Point defects in crystals that contain aluminium: change in volume per atom and distance to the site's neighbours

This table holds calculated change in volume per atom and distance to the site's neighbours for 6 point defects in crystals that contain aluminium. The method was OFR2, and the program was VASP.

```
crystal,crystal structure,defect,change in volume (%),mean distance to neighbours (Å)
AlB2,P6/mmm,"Ga-doped, cell of 72 atoms",2.427,1.9729
AlBiO3,R3c,"In-doped, cell of 40 atoms",3.998,2.1125
Al4In4Sb3As5,Cm,12.5% Si,-0.050,2.4927
AlNi,CsCl type,25% Cr,2.102,2.4927
Nb2Al3Cu,P6_3/mmc,25% Pd,0.872,2.5080
Al2Cu,I4/mcm,25% Ir,2.510,2.5429
```

The change in volume per atom is largest for In-doped AlBiO3 and smallest for Al4In4Sb3As5 with 12.5% Si. Knowing the distance to the site's neighbours of a crystal here says little about its change in volume per atom.